Below are 7 point defects in crystals that contain vanadium with their substitution energy and gap between filled and empty levels. We computed them with PBEsol, using the unnamed code.

| crystal | crystal structure | defect | substitution energy (eV) | gap between filled and empty levels (eV) |
|---|---|---|---|---|
| V2O5 | Pmmn | Ta-doped, cell of 28 atoms | −1.379 | 1.489 |
| CaV2O6 | C2/m | Nb-doped, cell of 27 atoms | −0.744 | 2.809 |
| ScV2AgO7 | C2 | Nb-doped, cell of 33 atoms | −0.606 | 1.817 |
| NbVO5 | Cm | Ta-doped, cell of 28 atoms | −0.562 | 1.671 |
| VGaC2 | Cm | Ge-doped, cell of 40 atoms | −0.399 | 0.000 |
| ScVO4 | I4_1/amd | W-doped, cell of 36 atoms | 2.285 | 0.000 |
| MgVO3 | Cmcm | S-doped, cell of 40 atoms | 3.468 | 0.515 |

In most cases, the crystal with the larger gap between filled and empty levels has the lower substitution energy. Compare Nb-doped ScV2AgO7 and Ta-doped V2O5. Nb-doped ScV2AgO7 has a larger gap between filled and empty levels (1.817 eV, against 1.489 eV for Ta-doped V2O5), but a higher substitution energy (−0.606 eV, against −1.379 eV).

The defects are neutral. Their energies are for atoms exchanged with the pure elements.